Here we look at 14 crystals that contain selenium. For each one, the table gives the bulk modulus and Poisson's ratio, calculated with PET-OMat-S using UPET.

```
crystal             bulk modulus (GPa)  Poisson's ratio
Li3TaTe2Se2 (Cmm2)                 8.5            0.275
ZnHgTeSe (P3m1)                   40.7            0.330
Sn2TeSe (R-3m)                    43.0            0.313
Lu2Se3 (Immm)                     45.3            0.252
ZnCdHgSe3 (C222_1)                46.8            0.328
MgZn4Te2Se3 (R3m)                 46.9            0.308
Mg3Zn2CdSe6 (P3m1)                47.2            0.330
CuAgHgGeSe4 (Aem2)                48.5            0.353
Cd3Hg2SeS4 (R3m)                  49.3            0.350
Cd3SeS2 (I-4m2)                   50.1            0.350
ZnCdSeS (Pmm2)                    54.4            0.318
Zn2Cd2SeS3 (Fmm2)                 57.0            0.318
Zn3InSe3S (P4/mmm)                61.8            0.273
Zr2FeRuSe2 (R3m)                 114.9            0.241
```

If we compare the bulk modulus with the Poisson's ratio, no clear pattern appears. Knowing one of them here does not tell us much about the other. It helps to compare groups. Among the 4 crystals that contain tellurium, the bulk modulus averages 34.8 GPa, whereas the remaining crystals average 57.5 GPa.